For 10 films with (100) faces we have calculated the density of states near the Fermi level, work function, mean nearest-neighbour distance and surface energy with PBEsol, and the runs were done in CP2K 2026.2. The results are tabulated below.

```
crystal         crystal structure    film  DOS within 0.2 eV of the Fermi level (states/eV per atom)  work function (eV)  mean nearest-neighbour distance (Å)  surface energy (J/m²)
TiAl3(100)                 I4/mmm   3.8 Å                                                       1.10                 4.5                                2.694                  1.948
ZrTiCoSi2(100)              I-4m2   7.6 Å                                                       0.75                 4.1                                2.446                  2.020
NiPdGe2(100)               Pmn2_1   7.0 Å                                                       0.48                 4.6                                2.388                  1.464
CuPd3(100)                 I4/mmm   3.8 Å                                                       1.70                 5.0                                2.610                  1.952
RuB2(100)                    Pmmn   8.6 Å                                                       0.29                 5.3                                1.887                  2.931
Al3In(100)                 I4/mmm   8.4 Å                                                       0.45                 4.3                                2.957                  0.779
NiGe(100)                    Pnma  10.6 Å                                                       0.45                 4.4                                2.366                  1.998
In(100)                    I4/mmm  13.4 Å                                                       0.46                 4.0                                3.239                  0.538
RuO2(100)                  rutile   8.9 Å                                                       0.56                 5.6                                1.919                  1.689
NiPtSi2(100)               Pmn2_1   7.0 Å                                                       0.41                 4.9                                2.312                  1.953
```

Of the crystals listed, In(100) has the largest mean nearest-neighbour distance, at 3.239 Å, whilst RuB2(100) has the smallest, at 1.887 Å. Where the work function is larger, the mean nearest-neighbour distance is mostly smaller, though not in every case. CuPd3(100) goes against this: its work function is larger than that of NiGe(100) (5.0 eV against 4.4 eV), yet its mean nearest-neighbour distance is larger (2.610 Å against 2.366 Å).